Screening crystals of space group C222 that contain arsenic by formation energy and band gap

The table below lists the formation energy and band gap of 6 crystals of space group C222 that contain arsenic, calculated with PBE in CP2K. The mean atomic mass column needs no calculation, since it is fixed by the formula of each crystal.

```
crystal       formation energy (eV/atom)  band gap (eV)  mean atomic mass (u)
Al2SbAs                            -0.33            1.2                 62.66
YScTa2Ga4As4                       -0.37            0.0                 89.53
Al3SbAs2                           -0.38            1.0                 58.76
Ga3AsP2                            -0.42            0.9                 57.67
Sr2NiCu3As4                        -0.53            0.0                 72.43
Sr2Ni3CuAs4                        -0.60            0.0                 71.46
```

Where the band gap is larger, the mean atomic mass is usually lower. The trend has exceptions. Al2SbAs has a larger band gap than Ga3AsP2 (1.2 eV against 0.9 eV), yet its mean atomic mass, 62.66 u, is higher than that of Ga3AsP2, 57.67 u.